VASP calculations with LAK give the minimum direct gaps listed here for 14 crystals of two elements. All geometries come from an earlier relaxation with PBEsol. Mean atomic mass is fixed by the formula, so it is not a result of these calculations.

```
crystal  structure  minimum direct gap (eV)  mean atomic mass (u)
NaCl     rock salt                     6.12                 29.22
MgO       wurtzite                     4.32                 20.15
MgTe      wurtzite                     3.45                 75.95
As2O3         Pccn                     3.36                 39.57
AlP       wurtzite                     3.31                 28.98
V2O5          Pmmn                     2.54                 25.98
BaO      rock salt                     2.36                 76.66
In2O3          R3m                     1.76                 55.53
ScN       P6_3/mmc                     1.76                 29.48
PbH2          Pnma                     1.66                 69.74
SiGe      P6_3/mmc                     1.35                 50.36
CuBr          Pa-3                     0.99                 71.72
WSe3        P4/ncc                     0.67                105.19
InAs      wurtzite                     0.65                 94.87
```

A lower mean atomic mass is mostly found in crystals whose minimum direct gap is larger. An exception: MgTe has a larger minimum direct gap than ScN (3.45 eV against 1.76 eV), while its mean atomic mass is higher (75.95 u against 29.48 u). Of all crystals here, NaCl has the largest minimum direct gap and InAs the smallest.